The table lists the formation energy, volume per atom and density of 6 crystals of three elements, calculated with PBE in VASP. The mean atomic mass is not a calculated result. It follows from the formula.

\begin{tabular}{lrrrrr}
\hline
crystal & structure & formation energy (eV/atom) & mean atomic mass (u) & volume per atom (Å³) & density (g/cm³) \\
\hline
Cd3Cu3P4 & P-42m & 0.16 & 65 & 19.817 & 5.461 \\
Zr3GeO8 & Amm2 & -2.87 & 40 & 11.389 & 5.763 \\
CoNi2Ge6 & Immm & -0.17 & 68 & 15.616 & 7.232 \\
NbWMo & Fmm2 & -0.07 & 124 & 16.566 & 12.453 \\
ZrNbO4 & P4/nbm & -2.88 & 41 & 11.269 & 6.094 \\
Zn2SeS & F-43m & -0.74 & 60 & 21.854 & 4.593 \\
\hline
\end{tabular}

The largest volume per atom belongs to Zn2SeS, at 21.854 Å³. The smallest volume per atom belongs to ZrNbO4, at 11.269 Å³. Where the formation energy is higher, the volume per atom is usually larger too. NbWMo has a higher formation energy than Zn2SeS (−0.07 eV/atom against −0.74 eV/atom). Its volume per atom is nevertheless smaller: 16.566 Å³ against 21.854 Å³.